Below are the elastic constant C33, maximum zone-centre phonon frequency without LO shift and elastic constant C13 of 13 crystals of space group P3m1, each calculated with MACE-MPA-0 using MACE.

```
crystal       C33 (GPa)  max. phonon at Γ, no LO shift (cm⁻¹)  C13 (GPa)
TaNbWP3          437.92                                288.03        159
TaCrCo           314.87                                204.41        126
SrHfCO           170.16                                457.50         77
HfNb2V3N6        388.28                                520.23        239
Mg3Cd5SeS7        82.16                                349.47         34
Hg6SeS5           79.45                                257.95         31
InAuPd2Sn        158.91                                177.23         57
Ir7SiGe          249.68                                456.67        207
HfCo2Cu          206.83                                225.12         85
Al2Co2Cu         264.93                                372.05         61
HgSiN2           421.60                                999.26        128
LaLu2ScO6        165.22                                584.54        100
In2Cu2Ag2Au3     140.06                                149.77         73
```

Of all entries, TaNbWP3 shows the highest elastic constant C33, 437.92 GPa. At the other end is Hg6SeS5, with 79.45 GPa. I see a tendency for a higher elastic constant C33 to go with a higher elastic constant C13. It is not without exceptions.

Al2Co2Cu and LaLu2ScO6 do not fit the tendency. With 264.93 GPa against 165.22 GPa, Al2Co2Cu has the higher elastic constant C33, while its elastic constant C13 of 61 GPa is lower than the 100 GPa of LaLu2ScO6. TaNbWP3 compared with HfNb2V3N6 is a further case. Its elastic constant C33 is higher (437.92 GPa vs. 388.28 GPa), and its elastic constant C13 is nevertheless lower (159 GPa vs. 239 GPa).